Calculated density of states near the Fermi level, maximum shift of a host atom, defect formation energy and outward shift of the neighbours for point defects in crystals that contain carbon

We run r2SCAN+SOC calculations in the unnamed plane-wave code on 7 point defects in crystals that contain carbon and collect their density of states near the Fermi level, maximum shift of a host atom, defect formation energy and outward shift of the neighbours in the table below.

```
crystal	crystal structure	defect	DOS within 0.4 eV of the Fermi level (states/eV per atom)	max. shift of a host atom (Å)	defect formation energy (eV)	mean outward shift of neighbours (Å)
Y8C3N	R-3m	N-on-C antisite, cell of 24 atoms	0.694	0.0	-2.34	-0.013
Si4Sn3C3	R3m	C vacancy (site 3 of 3), cell of 29 atoms	0.182	1.3	-2.07	-1.313
Nb10Si6C	P-31m	Si vacancy, cell of 33 atoms	0.462	0.1	3.47	-0.021
TaNbC2	R-3m	Ta vacancy, cell of 27 atoms	0.270	0.1	3.98	0.062
Zr3NbC2N2	R-3m	Zr vacancy (next to 3 C and 3 N), cell of 31 atoms	0.266	0.1	4.63	0.085
NbWSi2C4	P3m1	Si vacancy (site 1 of 2), cell of 31 atoms	0.386	0.2	6.02	0.207
Ti4Al2WC3	R3m	Ti vacancy (site 1 of 4), cell of 39 atoms	0.334	0.1	6.40	0.047
```

The Ti vacancy in Ti4Al2WC3 has the highest defect formation energy in the table, 6.40 eV, and the N-on-C antisite in Y8C3N has the lowest, -2.34 eV. When the defect formation energy goes up, the outward shift of the neighbours mostly goes up with it. Not every pair follows it. The Ti vacancy in Ti4Al2WC3 has a defect formation energy of 6.40 eV and the Zr vacancy in Zr3NbC2N2 one of 4.63 eV, but the outward shift of the neighbours of the Ti vacancy in Ti4Al2WC3 is 0.047 Å, which is smaller than the 0.085 Å of the Zr vacancy in Zr3NbC2N2.